Using SIESTA, the minimum direct gap, formation energy and density of the 11 crystals that contain oxygen collected in this table were computed with PBEsol+D3(BJ).

| crystal | minimum direct gap (eV) | formation energy (eV/atom) | density (g/cm³) |
|---|---|---|---|
| KClO3 (P2_1/m) | 5.00 | -0.865 | 2.547 |
| Ca2MgO3 (P-3m1) | 4.49 | -3.161 | 3.541 |
| BaMgC2O6 (R-3m) | 4.06 | -2.299 | 3.945 |
| Mg4ZnO5 (Immm) | 3.65 | -2.694 | 4.328 |
| SrCdS2O8 (Amm2) | 3.41 | -1.884 | 4.172 |
| ZnGeO3 (R-3) | 2.53 | -1.800 | 6.270 |
| MgSnO2 (P2_1/m) | 2.13 | -1.899 | 4.745 |
| SbO2 (C2/c) | 2.02 | -1.309 | 6.803 |
| ZnSnO3 (R-3) | 1.40 | -1.749 | 6.792 |
| CdSnO2 (P2_1/m) | 0.98 | -1.163 | 6.591 |
| BaSrPb2O6 (Imm2) | 0.43 | -1.983 | 7.993 |

With 7.993 g/cm³, BaSrPb2O6 shows the highest density in the table, while the lowest density, 2.547 g/cm³, belongs to KClO3. Moving to entries with a larger minimum direct gap, one usually finds that the density is lower. This does not hold for SbO2 compared with CdSnO2. With a larger minimum direct gap, 2.02 eV versus 0.98 eV, SbO2 nonetheless has a higher density, 6.803 g/cm³ versus 6.591 g/cm³.